### Table of films with (010) faces with their work function and density of states near the Fermi level

Below you'll find work function and density of states near the Fermi level for 11 films with (010) faces. These are calculated values (r2SCAN, run in the unnamed plane-wave code). For the geometries, I used structures that had already been relaxed with LDA, a different method.

| crystal | crystal structure | film | work function (eV) | DOS within 0.2 eV of the Fermi level (states/eV per atom) |
|---|---|---|---|---|
| TiVO4(010) | Cmmm | 9.7 Å | 5.4 | 0.27 |
| Ir5Ru(010) | C2/m | 16.2 Å | 4.9 | 0.98 |
| NiPdSi2(010) | P2_1/m | 6.7 Å | 4.7 | 0.38 |
| Pt2SiGe(010) | Pmc2_1 | 11.9 Å | 4.7 | 0.38 |
| Ta2AsP(010) | Imm2 | 5.0 Å | 4.6 | 0.78 |
| Cu2AgSn(010) | P2_1/m | 4.3 Å | 4.6 | 0.50 |
| Al2CoCu(010) | Cmmm | 5.6 Å | 4.5 | 0.74 |
| NiPdGe2(010) | Pmc2_1 | 11.9 Å | 4.3 | 0.42 |
| NiAuSn8(010) | C222 | 17.1 Å | 4.2 | 0.40 |
| Ti6C5N(010) | C2/m | 13.5 Å | 4.0 | 0.28 |
| Ti2CoCu(010) | P2_1/m | 9.0 Å | 3.7 | 0.90 |

The largest work function here belongs to TiVO4(010), at 5.4 eV. The smallest work function belongs to Ti2CoCu(010), at 3.7 eV. As far as this table goes, the work function doesn't follow the density of states near the Fermi level in any consistent way.